### Crystals of space group P-62m: elastic constant C12, Young's modulus, volume per atom and elastic constant C13

Here we look at 13 crystals of space group P-62m. For each one, the table gives the elastic constant C12, Young's modulus, volume per atom and elastic constant C13, calculated with PET-MAD-S 1.6 using UPET.

| crystal | C12 (GPa) | Young's modulus (GPa) | volume per atom (Å³) | C13 (GPa) |
|---|---|---|---|---|
| TiRuC | 214 | 347 | 11.03 | 159.5 |
| HfRuC | 161 | 344 | 12.40 | 150.2 |
| TaN | 211 | 434 | 11.45 | 116.0 |
| ScIrAs | 105 | 171 | 16.39 | 109.3 |
| TaP | 127 | 137 | 17.98 | 108.9 |
| TaAs | 121 | 88 | 20.06 | 101.0 |
| ZrHf5N6 | 76 | 417 | 11.60 | 90.4 |
| YAgGe | 44 | 123 | 20.66 | 60.8 |
| Ga2InAu3C3 | 115 | 92 | 16.05 | 54.8 |
| NaScAg2P2 | 51 | 92 | 18.30 | 43.3 |
| YMgAg | 49 | 40 | 23.25 | 42.8 |
| Ca3Ag3As2P | 40 | 99 | 20.88 | 37.2 |
| Ca3Ag3SbP2 | 42 | 90 | 21.61 | 35.8 |

- In this table, a higher Young's modulus mostly comes with a smaller volume per atom. We should read this as a tendency, since not every pair of crystals follows it.
- YAgGe does not follow this pattern. Its Young's modulus of 123 GPa is higher than the 92 GPa of Ga2InAu3C3, yet its volume per atom, 20.66 Å³, is larger than that of Ga2InAu3C3 (16.05 Å³).
- The Young's modulus spans a range from 40 GPa for YMgAg up to 434 GPa for TaN. These are the lowest and highest values in the table.